Here we look at 13 crystals of space group R3 that contain oxygen. For each one, the lattice parameter a, longitudinal speed of sound and elastic constant C12 were computed with SevenNet-0, using SevenNet, and the results are collected in the table. We cannot tell from these calculations whether all of the crystals can be made. Some of them exist only on paper.

```
crystal    a (Å)  longitudinal speed of sound (km/s)  C12 (GPa)
La2RuBiO6   6.02                                 3.9     125.81
ScRuBi2O6   5.77                                 4.1      91.92
GaInBi2O6   5.73                                 4.2     112.10
ZnPdPb2O6   5.62                                 4.2     114.63
Y3AlO6      5.59                                 6.8     134.08
Sc2TiBiO6   5.49                                 5.8     120.79
Sc2AlBiO6   5.39                                 6.4     127.37
Lu2ScAlO6   5.37                                 6.0     147.59
Al2SnPbO6   5.31                                 5.7     115.29
Sc2AlInO6   5.28                                 7.5     148.50
Sc2AlRuO6   5.19                                 7.5     165.13
Mg2GeSnO6   5.19                                 6.9     125.31
Ti2ZnNiO6   5.10                                 6.7     139.94
```

Sort the rows by longitudinal speed of sound and the lattice parameter a mostly drops as you go, so a higher longitudinal speed of sound usually means a smaller lattice parameter a. Not every pair follows this rule. Y3AlO6 has a higher longitudinal speed of sound than Al2SnPbO6 (6.8 km/s against 5.7 km/s), yet its lattice parameter a is larger: 5.59 Å against 5.31 Å.

Group the crystals by whether they contain bismuth. The 5 that do have a mean lattice parameter a of 5.68 Å, the others one of 5.33 Å. Start by finding the ends of the range. La2RuBiO6 has the largest lattice parameter a in the table, 6.02 Å, and Ti2ZnNiO6 has the smallest lattice parameter a, 5.10 Å.